**Calculated Young's modulus, formation energy and maximum zone-centre phonon frequency without LO shift of crystals that contain boron**

The Young's modulus, formation energy and maximum zone-centre phonon frequency without LO shift of 11 crystals that contain boron appear in the table that follows. They come from calculations with PET-OMat-S, carried out in UPET.

| crystal | structure | Young's modulus (GPa) | formation energy (eV/atom) | max. phonon at Γ, no LO shift (cm⁻¹) |
|---|---|---|---|---|
| Fe3CoB4 | Pm | 365 | -0.3610 | 744.9 |
| AlB2Sb2As | P3m1 | 146 | 0.1611 | 598.1 |
| ZrAg3B2 | P6/mmm | 143 | 0.5598 | 508.0 |
| CoNi2B3 | Amm2 | 302 | -0.2674 | 749.8 |
| CoNi2PtB2 | Fmm2 | 165 | -0.1830 | 501.4 |
| AlBSbAs | R3m | 126 | 0.0314 | 583.3 |
| ZnGeB2C | Pmn2_1 | 133 | 0.4311 | 1188.0 |
| InB4P5 | Cm | 227 | -0.1701 | 734.2 |
| BAs | zinc blende | 273 | -0.0050 | 686.3 |
| MnRhB2P2 | Pm | 226 | -0.1288 | 647.9 |
| Cu2B2Te3S | C2 | 109 | 0.0546 | 568.0 |

- Crystals with a higher Young's modulus tend, on the whole, to have a lower formation energy.
- Compare ZrAg3B2 with Cu2B2Te3S: ZrAg3B2 has the higher Young's modulus, 143 GPa as against 109 GPa, and yet its formation energy (0.5598 eV/atom) is higher than that of Cu2B2Te3S (0.0546 eV/atom).
- Taking the 3 crystals that contain cobalt on their own, we find a mean formation energy of -0.2705 eV/atom. For the remainder the mean is 0.1168 eV/atom.
- Of all the crystals listed, ZrAg3B2 has the highest formation energy (0.5598 eV/atom) and Fe3CoB4 the lowest (-0.3610 eV/atom).